# Computed maximum shift of a host atom and defect formation energy in a set of point defects in crystals that contain cobalt

Listed here are 18 point defects in crystals that contain cobalt together with their maximum shift of a host atom and defect formation energy. The values were computed with SevenNet-0 in SevenNet.

```
crystal,crystal structure,defect,max. shift of a host atom (Å),defect formation energy (eV)
Fe4Co3Ni,Im-3m,"Fe-on-Ni antisite, cell of 32 atoms",0.015,-0.3
AlCo2,P-3m1,"Co vacancy (next to 8 Co), cell of 35 atoms",0.016,1.3
TaNbCo6,P4/mmm,"Co vacancy (next to 8 Co and 4 Nb), cell of 31 atoms",0.034,1.2
NbCo4Pt,F-43m,"Pt vacancy, cell of 23 atoms",0.044,2.9
AlCo,CsCl type,"Al vacancy, cell of 31 atoms",0.049,3.3
Ti2MnCo,Heusler,"Ti vacancy, cell of 31 atoms",0.066,2.9
Al6Co2Ni3Ir,I4/mmm,"Al vacancy (14-fold site), cell of 23 atoms",0.079,2.3
Ta4Co2N,Fd-3m,"B interstitial, cell of 29 atoms",0.151,0.2
CoNi2Si6,P-3m1,"Ni-on-Si antisite (next to 1 Co and 3 Ni), cell of 36 atoms",0.209,-0.6
Al8CoCuRu2,P4/mmm,"Cu-on-Al antisite, cell of 24 atoms",0.284,0.7
Co5NiS8,F-43m,"Ni-on-S antisite (next to 3 Co and 1 Ni), cell of 28 atoms",0.322,2.0
CoSb3,Im-3,"Sb-on-Co antisite, cell of 32 atoms",0.400,1.5
NbCo2,cubic Laves,"Nb vacancy, cell of 23 atoms",0.446,1.7
Al4CoNi3,Im-3m,"B interstitial, cell of 33 atoms",0.450,2.0
Ta4Co3,P6/mmm,"B interstitial, cell of 29 atoms",0.601,-0.4
Co,fcc,"Co interstitial, cell of 28 atoms",0.921,4.5
CoSi2,fluorite,"Si interstitial, cell of 25 atoms",1.831,1.8
CoPt3Si4,Pm,"Si interstitial, cell of 33 atoms",2.140,1.8
```

The largest maximum shift of a host atom in the table is that of the Si interstitial in CoPt3Si4, at 2.140 Å, and the smallest is that of the Fe-on-Ni antisite in Fe4Co3Ni, at 0.015 Å. No clear connection between the defect formation energy and the maximum shift of a host atom is apparent in these data. Of the crystals listed, 3 contain silicon. Their mean maximum shift of a host atom is 1.393 Å, while that of the others is 0.259 Å.